Young's modulus and elastic constant C44 across crystals of space group P-4m2, calculated values

I ran GFN1-xTB calculations in tblite for 10 crystals of space group P-4m2 and collected their Young's modulus and elastic constant C44 in the table below.

```
crystal   Young's modulus (GPa)  C44 (GPa)
GeC3                     490.56     230.58
VSi5C6                   246.75     102.96
Be4Te3Se                 145.42      75.53
Ge3C                     120.29      49.98
Al6AsP5                   92.42      47.07
Al3AsP2                   89.50      45.63
Si7Sn                    100.02      44.80
Si3Sn                     86.41      38.49
SiGeSn2                   43.96      19.21
HfTi3S8                   77.16      14.44
```

Crystals with a higher Young's modulus tend to have a higher elastic constant C44 as well, though not in every case. One exception is Si7Sn: its Young's modulus is higher than that of Al6AsP5 (100.02 GPa against 92.42 GPa), yet its elastic constant C44 is lower (44.80 GPa against 47.07 GPa). Taking only the 3 crystals that contain carbon, I get a mean Young's modulus of 285.87 GPa, compared with 90.70 GPa for all other entries.